Computed formation energy and volume per atom of crystals that contain gallium

For 9 crystals that contain gallium we calculated the formation energy and volume per atom with SevenNet-l3i5 in SevenNet, and the results are gathered in the table below. Note on the columns: the mean atomic mass follows from the formula alone and does not depend on the calculations.

| crystal | mean atomic mass (u) | formation energy (eV/atom) | volume per atom (Å³) |
|---|---|---|---|
| Ga5Sb4As (R3m) | 91.1 | -0.16 | 28.073 |
| GaInSbP (Cm) | 84.3 | -0.20 | 27.972 |
| Al3Ga2Sb2N3 (R3m) | 50.6 | -0.36 | 16.956 |
| Ga2SnO4 (Ama2) | 46.0 | -1.66 | 15.655 |
| GaAs3N4 (P3m1) | 43.8 | 0.32 | 15.472 |
| AlGaIn2N4 (P-4m2) | 47.8 | -0.40 | 13.458 |
| ScZnGaO4 (R3m) | 34.9 | -2.33 | 11.668 |
| Sc2AlGaInN5 (C2/m) | 37.1 | -0.91 | 10.908 |
| ZnAlGaO4 (R3m) | 32.3 | -2.03 | 10.653 |

Of all the crystals in the table, Ga5Sb4As has the largest volume per atom at 28.073 Å³, while ZnAlGaO4 has the smallest at 10.653 Å³. The mean atomic mass and the volume per atom broadly move together here, with a higher mean atomic mass typically paired with a larger volume per atom. AlGaIn2N4 and Ga2SnO4 break the pattern: AlGaIn2N4 has the higher mean atomic mass of the two (47.8 u versus 46.0 u), and still its volume per atom (13.458 Å³) is smaller than that of Ga2SnO4 (15.655 Å³). The 3 crystals that contain antimony have a mean volume per atom of 24.334 Å³, while the others average 12.969 Å³.